The following 9 crystals that contain oxygen were calculated with r2SCAN in the unnamed code, and the table gives their bulk modulus, mean nearest-neighbour distance and band gap.

| crystal | structure | bulk modulus (GPa) | mean nearest-neighbour distance (Å) | band gap (eV) |
|---|---|---|---|---|
| Y2O3 | Pnma | 155.96 | 2.265 | 3.30 |
| Mg2CdO3 | P2_1/m | 155.82 | 2.129 | 2.63 |
| MgZnIn4O8 | F-43m | 152.21 | 2.071 | 2.23 |
| NaAuO | Cmme | 48.39 | 2.065 | 2.02 |
| HfO2 | Pca2_1 | 223.07 | 2.060 | 4.95 |
| AlInAu2O4 | R-3m | 161.53 | 2.051 | 0.32 |
| Ta2O5 | Pmmn | 215.61 | 1.901 | 2.87 |
| WMo3O12 | Im-3m | 237.24 | 1.895 | 0.34 |
| SiGePb2O8 | Cmm2 | 191.96 | 1.887 | 0.28 |

In general, the mean nearest-neighbour distance is smaller where the bulk modulus is higher. The relation is a tendency, not a rule. A counterexample is Y2O3 against NaAuO: its bulk modulus is higher (155.96 GPa against 48.39 GPa), but its mean nearest-neighbour distance of 2.265 Å is larger than the 2.065 Å of NaAuO.

The same inconsistency appears for HfO2 relative to SiGePb2O8. HfO2 has the higher bulk modulus (223.07 GPa vs. 191.96 GPa), whereas its mean nearest-neighbour distance is larger (2.060 Å vs. 1.887 Å). The bulk modulus ranges from 48.39 GPa for NaAuO to 237.24 GPa for WMo3O12.